Below are the calculated maximum atomic spin moment and lattice parameter a of 9 crystals with the half-Heusler structure. The calculations used r2SCAN as implemented in the unnamed code.

```
crystal  max. spin moment of an atom (μB)  a (Å)
GdNiSb                               7.03   6.37
GdPtSb                               7.03   6.63
TbNiSb                               6.01   6.34
DyNiSb                               4.91   6.32
DyPtBi                               4.86   6.72
MnPtSn                               4.08   6.21
FeNiSb                               3.29   5.84
ErNiSb                               2.95   6.28
TiPtSi                               0.21   5.87
```

FeNiSb and TiPtSi have nearly the same lattice parameter a (5.84 Å and 5.87 Å), yet their maximum atomic spin moments differ clearly: 3.29 μB and 0.21 μB. On the whole, lattice parameter a and maximum atomic spin moment rise together in this table: where the lattice parameter a is larger, the maximum atomic spin moment is mostly larger too. The tendency does not hold for DyPtBi and GdNiSb. Although the lattice parameter a of DyPtBi is larger (6.72 Å compared with 6.37 Å), its maximum atomic spin moment of 4.86 μB is smaller than the 7.03 μB of GdNiSb. Averaged over the 6 crystals that contain antimony, the maximum atomic spin moment is 5.20 μB, while the remaining crystals average 3.05 μB.